Here we turn to 9 crystals that contain lithium. Their mean nearest-neighbour distance, density and band gap, as listed in the table, come from calculations with PBEsol performed in VASP.

| crystal | structure | mean nearest-neighbour distance (Å) | density (g/cm³) | band gap (eV) |
|---|---|---|---|---|
| NaLiO2 | Cmcm | 1.843 | 2.32 | 2.0 |
| LiPO3 | R-3c | 1.622 | 2.69 | 3.7 |
| Na5LiSe6 | P-62m | 2.705 | 3.38 | 0.0 |
| LiInS | C2/m | 2.408 | 3.46 | 0.0 |
| Li4Zn2SiGeO8 | Pm | 1.799 | 3.85 | 3.5 |
| Li4Zr2SiGeO10 | P-4m2 | 1.837 | 3.88 | 4.5 |
| LiIn2BiSe2 | I-4m2 | 2.629 | 5.68 | 0.0 |
| LiAl2Hg2 | P4/nmm | 2.720 | 7.29 | 0.0 |
| LiPd4Bi2P | P4/mmm | 2.533 | 7.90 | 0.0 |

Where the mean nearest-neighbour distance is larger, the band gap is usually smaller. Counter to this trend, the mean nearest-neighbour distance of Li4Zr2SiGeO10 (1.837 Å) is larger than that of LiPO3 (1.622 Å), and yet the band gap of Li4Zr2SiGeO10 (4.5 eV) is larger than that of LiPO3 (3.7 eV). The largest mean nearest-neighbour distance in the table, 2.720 Å, belongs to LiAl2Hg2, whereas LiPO3 has the smallest, 1.622 Å. Not all of these crystals need exist outside of calculation. Results of this kind leave open whether they can be made.